Table of gap between filled and empty levels, maximum atomic spin moment and distance to the site's neighbours, calculated with HISS in the unnamed code, covering 7 point defects in crystals that contain oxygen.

```
crystal	crystal structure	defect	gap between filled and empty levels (eV)	max. spin moment of an atom (μB)	mean distance to neighbours (Å)
YCuO2	R-3m	Ti-doped, cell of 28 atoms	3.6	0.81	2.1053
ZrO2	P2_1/c	12.5% Ru	3.3	1.33	2.1335
NbGaO4	P2/c	Mo-doped, cell of 48 atoms	2.9	0.58	1.9608
LiNbO3	R3c	12.5% Si	2.0	0.49	1.8022
Bi2SeO2	I4/mmm	Si-doped, cell of 25 atoms	0.7	0.99	3.5360
YVO4	I4_1/a	Hf-doped, cell of 24 atoms	0.3	0.39	1.9624
CaWO4	I4_1/a	12.5% Bi	0.0	0.20	2.4419
```

Of all entries, Ti-doped YCuO2 shows the largest gap between filled and empty levels (3.6 eV) and CaWO4 with 12.5% Bi the smallest (0.0 eV). In crystals whose gap between filled and empty levels is larger, the maximum atomic spin moment is mostly larger. Compare Mo-doped NbGaO4 with Si-doped Bi2SeO2: Mo-doped NbGaO4 has the larger gap between filled and empty levels (2.9 eV against 0.7 eV) but the smaller maximum atomic spin moment (0.58 μB against 0.99 μB).